Elastic constant C33, bulk modulus and Debye temperature for a set of crystals of space group R3m that contain oxygen

The following table gives calculated values of elastic constant C33, bulk modulus and Debye temperature for 10 crystals of space group R3m that contain oxygen. All values were obtained with PET-OMat-S in UPET 0.3.1.

```
crystal      C33 (GPa)  bulk modulus (GPa)  elastic Debye temperature (K)
ZnCdO2           193.8              102.43                            299
Na2Ta3MnO8       176.6              113.76                            310
MgCdCu2O4        191.9              111.66                            311
Sr3VMnO8         179.1               77.03                            364
CaFe4HgO8        198.0              123.19                            430
Li2V3MnO8        153.5              113.39                            449
ZrHf2Ge2O10      257.6              226.59                            454
CaCdFe4O8        224.2              135.73                            456
YZnFeO4          200.5              143.90                            477
VGa3O7           211.1              127.86                            479
```

Crystals with a higher elastic constant C33 tend, on the whole, to have a higher bulk modulus as well. ZnCdO2 departs from this tendency. Its elastic constant C33 is higher than that of Na2Ta3MnO8 (193.8 GPa against 176.6 GPa), yet its bulk modulus is lower (102.43 GPa against 113.76 GPa). A similar exception is presented by Sr3VMnO8 and Li2V3MnO8. Of the two, Sr3VMnO8 has the higher elastic constant C33 (179.1 GPa and 153.5 GPa, respectively), while its bulk modulus of 77.03 GPa is nonetheless lower than the value of 113.39 GPa obtained for Li2V3MnO8. The bulk modulus ranges from 77.03 GPa for Sr3VMnO8 to 226.59 GPa for ZrHf2Ge2O10.